# The density of states near the Fermi level and formation energy of crystals that contain copper

Calculations with r2SCAN in VASP 6.6.1 provided the density of states near the Fermi level and formation energy of 8 crystals that contain copper, which are listed in the table below.

\begin{tabular}{lrr}
\hline
crystal & DOS within 0.2 eV of the Fermi level (states/eV per atom) & formation energy (eV/atom) \\
\hline
CuAgSn2 (P3m1) & 0.424 & 0.27 \\
CuIr (Cmmm) & 1.028 & 0.19 \\
Cu2Ir (I4/mmm) & 0.826 & 0.13 \\
NiCuAgSn (P2\_1/m) & 0.386 & 0.04 \\
Ta2CuRu (Cmmm) & 0.637 & -0.10 \\
Cu2PdSn (P2\_1/m) & 0.340 & -0.18 \\
RbCu4Te3 (P4/mmm) & 0.324 & -0.33 \\
Sr2Cu3O5 (Cmmm) & 0.310 & -1.71 \\
\hline
\end{tabular}

The highest density of states near the Fermi level in the table belongs to CuIr (1.028 states/eV per atom), the lowest to Sr2Cu3O5 (0.310 states/eV per atom). The density of states near the Fermi level and the formation energy tend to rise together: where the density of states near the Fermi level is higher, the formation energy is mostly higher too. The comparison of Cu2Ir with CuAgSn2 departs from the trend: the density of states near the Fermi level is 0.826 states/eV per atom for Cu2Ir and 0.424 states/eV per atom for CuAgSn2, but the formation energy is 0.13 eV/atom and 0.27 eV/atom, so Cu2Ir has the lower value.